### Calculated volume per atom, effective hole mass and transverse speed of sound for crystals that contain zinc

Below you find the volume per atom, effective hole mass and transverse speed of sound for 10 crystals that contain zinc. The numbers are calculated values. We used LDA in SIESTA.

| crystal | structure | volume per atom (Å³) | hole mass (mₑ) | transverse speed of sound (km/s) |
|---|---|---|---|---|
| Zn2HgS3 | R3m | 20.9 | 0.33 | 2.098 |
| ZnSnO3 | R32 | 11.2 | 1.61 | 3.017 |
| MgZnSe2 | Pmc2_1 | 24.0 | 0.38 | 2.108 |
| ZnCd3Te2S2 | Cmm2 | 26.4 | 0.19 | 1.675 |
| ZnCd3Se4 | Cm | 26.1 | 0.16 | 1.734 |
| Mg2ZnHgTe3S | Pmm2 | 28.8 | 0.52 | 1.651 |
| Zn3Te2Se | Imm2 | 26.0 | 0.19 | 2.057 |
| ZnHgS2 | P6_3mc | 21.9 | 0.19 | 1.855 |
| Zn6TeS5 | P31m | 20.3 | 0.40 | 2.573 |
| ZnO | wurtzite | 11.3 | 0.51 | 2.327 |

In most cases a higher transverse speed of sound goes with a smaller volume per atom. MgZnSe2 and Zn2HgS3 break the pattern. MgZnSe2 has the higher transverse speed of sound, at 2.108 km/s against 2.098 km/s. Its volume per atom, 24.0 Å³, is larger than the 20.9 Å³ of Zn2HgS3.